The following table gives the density of states near the Fermi level, formation energy and density for 13 crystals of space group P4/mmm. The values are results of LAK calculations run in VASP 6.6.1. The mean atomic mass in the table is not a calculated result but follows directly from the chemical formula.

```json
[
  {"crystal": "Ca2Ti2O5", "DOS within 0.2 eV of the Fermi level (states/eV per atom)": 0.212, "formation energy (eV/atom)": -3.172, "density (g/cm³)": 3.8, "mean atomic mass (u)": 28.4},
  {"crystal": "CoNiSi4", "DOS within 0.2 eV of the Fermi level (states/eV per atom)": 0.177, "formation energy (eV/atom)": -0.230, "density (g/cm³)": 4.9, "mean atomic mass (u)": 38.3},
  {"crystal": "Sr2Ti2O5", "DOS within 0.2 eV of the Fermi level (states/eV per atom)": 0.264, "formation energy (eV/atom)": -3.219, "density (g/cm³)": 4.8, "mean atomic mass (u)": 39.0},
  {"crystal": "Al2CoRu", "DOS within 0.2 eV of the Fermi level (states/eV per atom)": 0.432, "formation energy (eV/atom)": -0.584, "density (g/cm³)": 7.0, "mean atomic mass (u)": 53.5},
  {"crystal": "CoPtSi4", "DOS within 0.2 eV of the Fermi level (states/eV per atom)": 0.198, "formation energy (eV/atom)": -0.281, "density (g/cm³)": 7.1, "mean atomic mass (u)": 61.1},
  {"crystal": "HfTiCN", "DOS within 0.2 eV of the Fermi level (states/eV per atom)": 0.273, "formation energy (eV/atom)": -1.461, "density (g/cm³)": 9.4, "mean atomic mass (u)": 63.1},
  {"crystal": "Ti2Pb2O5", "DOS within 0.2 eV of the Fermi level (states/eV per atom)": 0.268, "formation energy (eV/atom)": -2.361, "density (g/cm³)": 7.6, "mean atomic mass (u)": 65.6},
  {"crystal": "HfWO4", "DOS within 0.2 eV of the Fermi level (states/eV per atom)": 0.747, "formation energy (eV/atom)": -2.696, "density (g/cm³)": 11.3, "mean atomic mass (u)": 71.1},
  {"crystal": "ZrTaC2", "DOS within 0.2 eV of the Fermi level (states/eV per atom)": 0.263, "formation energy (eV/atom)": -0.823, "density (g/cm³)": 10.1, "mean atomic mass (u)": 74.0},
  {"crystal": "NbCu2Pt", "DOS within 0.2 eV of the Fermi level (states/eV per atom)": 1.015, "formation energy (eV/atom)": -0.059, "density (g/cm³)": 11.4, "mean atomic mass (u)": 103.8},
  {"crystal": "TaNbRu2", "DOS within 0.2 eV of the Fermi level (states/eV per atom)": 0.809, "formation energy (eV/atom)": -0.387, "density (g/cm³)": 11.9, "mean atomic mass (u)": 119.0},
  {"crystal": "Ta2NbMo3", "DOS within 0.2 eV of the Fermi level (states/eV per atom)": 0.768, "formation energy (eV/atom)": -0.158, "density (g/cm³)": 11.8, "mean atomic mass (u)": 123.8},
  {"crystal": "GaAuRe2", "DOS within 0.2 eV of the Fermi level (states/eV per atom)": 0.782, "formation energy (eV/atom)": 0.591, "density (g/cm³)": 17.2, "mean atomic mass (u)": 159.8}
]
```

Crystals with a higher mean atomic mass tend to have a higher density as well, although the relation is not strict. Against this tendency, Sr2Ti2O5 has a higher mean atomic mass than CoNiSi4 (39.0 u and 38.3 u) but a lower density (4.8 g/cm³ and 4.9 g/cm³). Averaged over the 4 crystals that contain titanium, the density is 6.4 g/cm³. The average for the other crystals is 10.3 g/cm³.